### Computed formation energy, mean nearest-neighbour distance and density across crystals that contain molybdenum

We calculate formation energy, mean nearest-neighbour distance and density for 13 crystals that contain molybdenum with r2SCAN, using VASP 6.6.1, and list them below. The atomic mass column needs no calculation. Each value derives from the formula.

| crystal | formation energy (eV/atom) | mean nearest-neighbour distance (Å) | density (g/cm³) | mean atomic mass (u) |
|---|---|---|---|---|
| TaRuWMo (F-43m) | -0.10 | 2.729 | 14.90 | 140 |
| TaWMoC2 (R3m) | -0.16 | 2.143 | 13.36 | 97 |
| TaMo3 (P4/mmm) | -0.12 | 2.760 | 12.02 | 117 |
| AlWMo2 (Imm2) | -0.07 | 2.663 | 10.81 | 101 |
| NiMo2 (P-3m1) | 0.32 | 2.652 | 9.78 | 84 |
| MoAs (I4_1md) | -0.24 | 2.551 | 8.75 | 85 |
| Ta2WMoSi8 (Cmm2) | -0.37 | 2.630 | 8.59 | 72 |
| ZnMoN2 (P-3m1) | -0.13 | 2.095 | 7.75 | 47 |
| W3MoO12 (Cm) | -2.26 | 1.786 | 6.20 | 52 |
| W2MoO9 (P4/mmm) | -2.19 | 1.900 | 6.11 | 51 |
| ZrMoSi4 (P2) | -0.43 | 2.564 | 5.58 | 50 |
| TaNbAl12Mo2 (Pmmm) | -0.37 | 2.684 | 5.37 | 49 |
| Na2MoO3 (C2/m) | -2.00 | 2.084 | 4.75 | 32 |

A larger mean nearest-neighbour distance mostly goes with a higher formation energy. Exceptions exist, among them Ta2WMoSi8 and ZnMoN2. The mean nearest-neighbour distance of Ta2WMoSi8 is larger (2.630 Å versus 2.095 Å), while its formation energy is lower (-0.37 eV/atom versus -0.13 eV/atom).